Calculated lattice parameter a, elastic constant C44, elastic constant C13 and Young's modulus of crystals of space group P-3m1 that contain carbon

We consider 16 crystals of space group P-3m1 that contain carbon. For each of them, lattice parameter a, elastic constant C44, elastic constant C13 and Young's modulus were calculated with SevenNet-l3i5, using SevenNet.

```
crystal        a (Å)  C44 (GPa)  C13 (GPa)  Young's modulus (GPa)
LiAuB2C2      2.7206        4.3      -8.77                 128.53
Al2SnC2       3.4399        4.3      33.55                  74.14
Hf4Al2CN      3.2666       69.5     100.08                 162.49
Hf2AlC3       3.2677       92.2      86.59                 293.80
HfNbC2        3.1952       98.5     137.28                 352.21
Ta3Mo3Si2C4   3.1896      102.5     171.37                 190.15
HfTaC2        3.1918      103.5     149.64                 361.78
HfAl4C4       3.3419      111.9      72.54                 290.09
Hf3Ta3Al6C10  3.2990      116.4     122.50                 289.55
Zr2TaC2N      3.2570      147.8     173.19                 336.71
Hf2TiC2N      3.2180      157.6     138.13                 369.00
HfMo2C3       3.1573      170.8     254.71                 333.96
Hf2TaC3       3.2436      185.3     167.58                 416.63
Hf2VC3        3.1938      185.9     151.81                 411.51
HfV2C3        3.0880      188.7     191.47                 404.31
HfNb2C3       3.2146      190.9     179.66                 413.06
```

A tendency appears when we sort by the elastic constant C44. As the elastic constant C44 becomes higher, the elastic constant C13 mostly becomes higher. An exception to the trend: Hf2TiC2N has a higher elastic constant C44 than Ta3Mo3Si2C4 (157.6 GPa against 102.5 GPa), but a lower elastic constant C13 (138.13 GPa against 171.37 GPa). Of all the crystals, HfMo2C3 has the highest elastic constant C13, with 254.71 GPa. At the other end stands LiAuB2C2, with -8.77 GPa.